Ionisation energy, band gap, mean nearest-neighbour distance and surface energy of films with (010) faces: calculated values

I ran PBEsol calculations in Quantum ESPRESSO 7.5 for 19 films with (010) faces, and the table gives their ionisation energy, band gap, mean nearest-neighbour distance and surface energy.

```
crystal         crystal structure    film  ionisation energy (eV)  band gap (eV)  mean nearest-neighbour distance (Å)  surface energy (J/m²)
AlBN2(010)                     Cm   4.1 Å                     4.9            1.3                                1.566                   2.07
TaAlO4(010)                  Pbcn  11.3 Å                     7.1            3.4                                1.839                   1.36
HfTiO4(010)                P2_1/m   5.8 Å                     7.6            4.1                                1.850                   0.43
AlGa2N3(010)                 Imm2   4.7 Å                     5.4            1.3                                1.856                   2.05
ZrTiO4(010)                P2_1/m   3.6 Å                     7.8            3.6                                1.879                   0.56
SrSiN2(010)                P2_1/c   7.3 Å                     3.6            1.9                                1.889                   1.62
MgGeN2(010)                Pna2_1  16.6 Å                     5.5            2.3                                1.893                   1.80
Zn3CdO4(010)                   Cm   5.0 Å                     6.0            1.3                                1.927                   0.94
CaAl2O4(010)               P2_1/m   5.7 Å                     5.5            3.8                                1.929                   1.07
Sc3AlInN5(010)                 Cm   4.5 Å                     4.1            1.8                                2.105                   1.09
Mg4CdO5(010)                 Immm   4.4 Å                     5.2            2.2                                2.126                   0.82
Ba2LaTaO6(010)               C2/m   9.1 Å                     5.1            2.2                                2.141                   1.19
CaPbF4(010)                P2_1/m   7.5 Å                     6.7            4.7                                2.266                   0.42
Zn2Cd3S5(010)                  Cm   7.9 Å                     6.0            1.9                                2.357                   0.43
ZrS2(010)                  P2_1/c   9.5 Å                     4.1            0.8                                2.451                   1.07
AlIn2SbP2(010)               Imm2   4.2 Å                     4.6            0.9                                2.465                   0.54
CdAs(010)                    Pbca   7.8 Å                     4.6            0.6                                2.556                   0.52
PbCl2(010)                   Pnma   6.7 Å                     7.2            2.7                                2.793                   0.18
Rb2S(010)                    Pnma  10.1 Å                     2.9            1.6                                3.157                   0.24
```

The band gap and the ionisation energy tend to move together in this set: crystals with a larger band gap usually have a higher ionisation energy. The tendency does not hold for Ba2LaTaO6(010) and Zn3CdO4(010). With 2.2 eV against 1.3 eV, Ba2LaTaO6(010) has the larger band gap, but its ionisation energy, 5.1 eV, is lower than that of Zn3CdO4(010), 6.0 eV.

Averaged over the 7 crystals that contain oxygen, the ionisation energy is 6.3 eV. For the rest it is 5.0 eV. The ionisation energy is highest for ZrTiO4(010) (7.8 eV) and lowest for Rb2S(010) (2.9 eV).